Below are 9 crystals of three elements. For each, the Debye temperature, maximum zone-centre phonon frequency without LO shift and elastic constant C11 are given. The values come from PBEsol calculations in VASP.

```
crystal                    elastic Debye temperature (K)  max. phonon at Γ, no LO shift (cm⁻¹)  C11 (GPa)
NaTaO3 (cubic perovskite)                         593.92                                 587.6        475
TaNbMo2 (Heusler)                                 365.81                                 250.6        410
BaAl2C2 (P-3m1)                                   558.32                                 542.1        220
LiNbO3 (R-3)                                      447.59                                 774.2        220
PdSbS (P2_13)                                     284.14                                 278.3        174
ZrHfZn (I4mm)                                     273.98                                 190.0        163
SrMg2As2 (P-3m1)                                  352.14                                 266.3        102
Pb5Se4S (I4/mmm)                                  210.58                                 184.2         94
In4BiP3 (I-42m)                                   234.89                                 312.0         79
```

There is a positive tendency. Where the elastic constant C11 is higher, the Debye temperature is mostly higher too. An exception: TaNbMo2 has a higher elastic constant C11 than BaAl2C2 (410 GPa against 220 GPa). Its Debye temperature is lower all the same (365.81 K against 558.32 K).